I calculated the net spin moment per atom, volume per atom and degree of spin polarisation near the Fermi level of 11 crystals that contain nickel with PBE in the unnamed plane-wave code, and the table below lists the results.

```
crystal      structure  net moment per atom (μB)  volume per atom (Å³)  degree of spin polarisation (%)
Co3Ni2Pd2         I4mm                      1.00                12.265                             73.0
FeCoNi2          F-43m                      1.40                11.225                             70.8
FeNi6Pt         P4/mmm                      0.86                11.671                             66.3
VNi2Sb         Heusler                      0.41                13.955                             57.7
NiAg2Ru         P4/mmm                      0.46                15.094                             33.9
MnFe2Ni           P2/m                      1.11                10.870                             26.5
Sc2Ni2I3N3       P-6m2                      0.13                19.210                             24.2
MnNi2Ge        Heusler                      0.98                12.234                             23.9
FeNi4Ir2Ge      P4/mmm                      0.70                12.413                             16.8
Sc2Ni2Br3N3      P-6m2                      0.24                16.859                             14.3
Hf4Co3Ni         Im-3m                      0.30                15.932                              1.2
```

Of all rows, Sc2Ni2I3N3 shows the largest volume per atom, at 19.210 Å³. The smallest volume per atom belongs to MnFe2Ni, at 10.870 Å³. On the whole the net spin moment per atom falls as the volume per atom rises, with some exceptions. I note Co3Ni2Pd2 as an exception. Against FeNi6Pt, it has the larger volume per atom (12.265 Å³ against 11.671 Å³), while its net spin moment per atom is larger (1.00 μB against 0.86 μB). Mean volume per atom: 11.545 Å³ over the 4 crystals that contain iron, 15.078 Å³ over all others.